For 14 crystals of four elements, the degrees of spin polarisation near the Fermi level were calculated with PBEsol using GPAW. The results are given below. Prior to these calculations, the structures were relaxed with rev-vdW-DF2. Unlike the other columns, the mean atomic mass follows directly from the formula. It is not clear from such calculations that all of these crystals can be made, and some of them are purely hypothetical.

| crystal | structure | mean atomic mass (u) | degree of spin polarisation (%) |
|---|---|---|---|
| ReWTeSe3 | P3m1 | 122 | 10 |
| VWSe3S | P3m1 | 84 | 41 |
| CoBiSO2 | Pmm2 | 66 | 40 |
| MnWP2Br2 | P-6m2 | 77 | 40 |
| CoSbSO2 | Pmm2 | 49 | 34 |
| FeNiP2S6 | C2 | 37 | 77 |
| ZrReSnSe6 | P3m1 | 97 | 45 |
| FeC2S2N2 | C2/m | 25 | 89 |
| Ti2Si3Sn2C3 | P3m1 | 45 | 10 |
| FeReSe2S2 | P3m1 | 77 | 36 |
| PdReSe2S2 | P3m1 | 86 | 66 |
| ReSnSeS3 | P3m1 | 80 | 62 |
| Mn2As3P2Cl3 | P31m | 50 | 5 |
| CoNiSbI | P3m1 | 92 | 29 |

In these data, the degree of spin polarisation near the Fermi level gives no clear indication of the mean atomic mass.